**Computed band gap and formation energy of crystals of space group P-42m**

I calculated the band gap and formation energy of 13 crystals of space group P-42m with PBEsol in Quantum ESPRESSO. The results are in the table. For completeness: the mean atomic mass is derived from the formula alone.

| crystal | band gap (eV) | mean atomic mass (u) | formation energy (eV/atom) |
|---|---|---|---|
| Au8SO3 | 0.4 | 138 | 0.1106 |
| ScGaIn2N4 | 1.3 | 50 | −0.5597 |
| Cu8SO3 | 0.7 | 49 | −0.2974 |
| Zn2CdAs2 | 0.0 | 79 | 0.1044 |
| AlGa6InN8 | 1.5 | 42 | −0.6216 |
| Ag8SO3 | 0.2 | 79 | −0.0278 |
| CdHg5Sb4 | 0.0 | 160 | 0.2121 |
| Al4AsPN2 | 0.0 | 30 | −0.6726 |
| Sc3In5N8 | 1.1 | 51 | −0.6622 |
| ScAl2GaN4 | 3.0 | 28 | −1.2496 |
| YAl2InN4 | 1.3 | 39 | −1.0171 |
| Sc6AlInN8 | 2.2 | 33 | −1.4533 |
| Y2ScGaN4 | 0.5 | 44 | −1.2459 |

The formation energy is highest for CdHg5Sb4 (0.2121 eV/atom) and lowest for Sc6AlInN8 (−1.4533 eV/atom). There is a tendency for the formation energy to be higher in crystals whose mean atomic mass is higher. Compare Sc3In5N8 with Cu8SO3: mean atomic mass 51 u against 49 u, formation energy −0.6622 eV/atom against −0.2974 eV/atom. The mean atomic mass of Sc3In5N8 is higher, and still its formation energy is lower. The formation energy increases step by step along Cu8SO3 −0.2974 eV/atom, Ag8SO3 −0.0278 eV/atom, Au8SO3 0.1106 eV/atom, where only one element moves down a group. Calculations of this kind do not show whether all of these crystals can be made, and some of them exist only on paper.